Crystals that contain phosphorus: minimum direct gaps

For 14 crystals that contain phosphorus, the minimum direct gaps were calculated with HSE06, using Quantum ESPRESSO 7.5. The results are given in the following table. Structural relaxation had been carried out earlier with r2SCAN, not with the method of these calculations. Unlike the other columns, the mean atomic mass was not calculated but derived from the formula.

| crystal | structure | minimum direct gap (eV) | mean atomic mass (u) |
|---|---|---|---|
| AgPN2 | I-42d | 4.18 | 42 |
| Ag5PS4Cl2 | Amm2 | 2.86 | 64 |
| Ca3P2 | P-3m1 | 2.66 | 36 |
| NaMgP | P4/nmm | 2.49 | 26 |
| B2PN | R3m | 2.45 | 17 |
| NaZnP | P4/nmm | 1.65 | 40 |
| HgP4 | P2_1/c | 1.30 | 65 |
| Ba2AuP | Heusler | 1.27 | 126 |
| KCdP | P4/nmm | 1.23 | 61 |
| CdP4 | P2_1/c | 1.21 | 47 |
| NiSi3P4 | I-42m | 1.03 | 33 |
| CsCdP | P4/nmm | 1.00 | 92 |
| K3P | P6_3/mmc | 0.90 | 37 |
| Al2PN | P3m1 | 0.35 | 25 |

No clear connection between the minimum direct gap and the mean atomic mass is apparent in these data.